## Calculated maximum gap near the Fermi level, distance to the site's neighbours and change in volume per atom of point defects in crystals that contain zinc

For 9 point defects in crystals that contain zinc, the maximum gap near the Fermi level, distance to the site's neighbours and change in volume per atom were calculated with r2SCAN using the unnamed plane-wave code. The results are tabulated below.

| crystal | crystal structure | defect | max. gap near the Fermi level (eV) | mean distance to neighbours (Å) | change in volume (%) |
|---|---|---|---|---|---|
| ZnCdSeS | P3m1 | Cu-doped, cell of 36 atoms | 1.132 | 2.389 | -0.964 |
| Sr2ZnBiP | P2_1/m | Sb-doped, cell of 30 atoms | 0.641 | 2.662 | -0.525 |
| MgZn2CdS4 | P3m1 | Hg-doped, cell of 32 atoms | 1.961 | 2.525 | 0.124 |
| ZnSnF6 | R-3 | Pb-doped, cell of 32 atoms | 3.435 | 2.074 | 1.036 |
| ZnCd3Te2S2 | Cmm2 | Ga-doped, cell of 32 atoms | 0.822 | 2.535 | 1.107 |
| ZnCu2GeS4 | I-42m | Cd-doped, cell of 40 atoms | 0.776 | 2.524 | 1.359 |
| Mg2Zn3O5 | Imm2 | Ag-doped, cell of 30 atoms | 1.276 | 2.204 | 1.739 |
| ZnO | rock salt | 3.7% Y | 1.548 | 2.230 | 2.873 |
| ZnGeO3 | R3c | Se-doped, cell of 40 atoms | 1.366 | 2.271 | 5.209 |

Where the distance to the site's neighbours was larger, the maximum gap near the Fermi level was usually smaller. An exception appeared between Hg-doped MgZn2CdS4 and Ag-doped Mg2Zn3O5. The distance to the site's neighbours was 2.525 Å for Hg-doped MgZn2CdS4 and 2.204 Å for Ag-doped Mg2Zn3O5, but the maximum gap near the Fermi level was 1.961 eV and 1.276 eV, so the maximum gap near the Fermi level of Hg-doped MgZn2CdS4 was larger. With an almost equal distance to the site's neighbours, at 2.525 Å and 2.535 Å, Hg-doped MgZn2CdS4 and Ga-doped ZnCd3Te2S2 still differed in the maximum gap near the Fermi level, at 1.961 eV and 0.822 eV. The largest maximum gap near the Fermi level in the table belonged to Pb-doped ZnSnF6 (3.435 eV), the smallest to Sb-doped Sr2ZnBiP (0.641 eV).